# Calculated maximum gap near the Fermi level and change in volume per atom of point defects in crystals that contain antimony

Using the unnamed code, the maximum gap near the Fermi level and change in volume per atom were calculated at the r2SCAN+D3(BJ)-ATM level for 13 point defects in crystals that contain antimony, and the values are summarised in the following table.

| crystal | crystal structure | defect | max. gap near the Fermi level (eV) | change in volume (%) |
|---|---|---|---|---|
| BiSb3Te3S3 | R3m | 8.33% P | 0.38 | -1.6 |
| GaCdSbSe | R3m | 25% Ag | 0.63 | -1.4 |
| GaSb | zinc blende | As-doped, cell of 32 atoms | 0.48 | -1.4 |
| InSbS | C2/m | O-doped, cell of 36 atoms | 1.12 | -0.9 |
| Sb2TeSe2 | R3m | As-doped, cell of 35 atoms | 0.52 | -0.8 |
| Al6InSb7 | R3m | Ga-doped, cell of 56 atoms | 1.23 | -0.7 |
| Sb2AsS2 | C2/m | Al-doped, cell of 30 atoms | 0.34 | -0.6 |
| BiSbTe2Se | P-1 | Cl-doped, cell of 30 atoms | 0.36 | 0.0 |
| HfTi2Pt4Sb4 | I-42m | Zr-doped, cell of 44 atoms | 1.07 | 0.7 |
| Ga4CdSb4Se | R3m | Bi-doped, cell of 40 atoms | 0.39 | 1.1 |
| ScSbO4 | I-4 | Lu-doped, cell of 48 atoms | 4.25 | 1.5 |
| ScPdSb | half-Heusler | Sr-doped, cell of 24 atoms | 0.40 | 3.1 |
| Ba2LaSbO6 | R-3 | P-doped, cell of 40 atoms | 2.27 | 3.3 |

- Values of the change in volume per atom range from -1.6 % for BiSb3Te3S3 with 8.33% P to 3.3 % for P-doped Ba2LaSbO6.
- No clear relationship between the change in volume per atom and the maximum gap near the Fermi level is apparent in this table.
- Averaged over the 3 crystals that contain sulfur, the change in volume per atom is -1.0 %. For the other crystals the mean is 0.5 %.